Calculations with PBE in GPAW 26.7.0 gave the mean nearest-neighbour distance, band gap and formation energy of 10 crystals that contain beryllium, which the table reports.

| crystal | mean nearest-neighbour distance (Å) | band gap (eV) | formation energy (eV/atom) |
|---|---|---|---|
| BeSiN2 (Pna2_1) | 1.7601 | 5.13 | -1.1534 |
| BeCl2 (P3_121) | 2.0444 | 6.42 | -1.4051 |
| TiBe12 (I4/mmm) | 2.1679 | 0.00 | -0.1449 |
| Be4Se3S (P-43m) | 2.1816 | 2.61 | -0.8583 |
| Be4TeSe3 (P-43m) | 2.2866 | 2.08 | -0.6628 |
| Be2Ge2As3P (Pm) | 2.2887 | 0.00 | -0.1526 |
| BeAgAs (P6_3/mmc) | 2.4653 | 0.00 | 0.0960 |
| NaBeAs (P6_3/mmc) | 2.5306 | 1.30 | -0.3974 |
| Be2CdHgTe4 (P3m1) | 2.5591 | 0.81 | -0.2512 |
| BeAgPt2 (Heusler) | 2.6610 | 0.00 | -0.0781 |

As a tendency, the crystals with the larger band gaps have the lower formation energies. The formation energy ranges from -1.4051 eV/atom for BeCl2 to 0.0960 eV/atom for BeAgAs.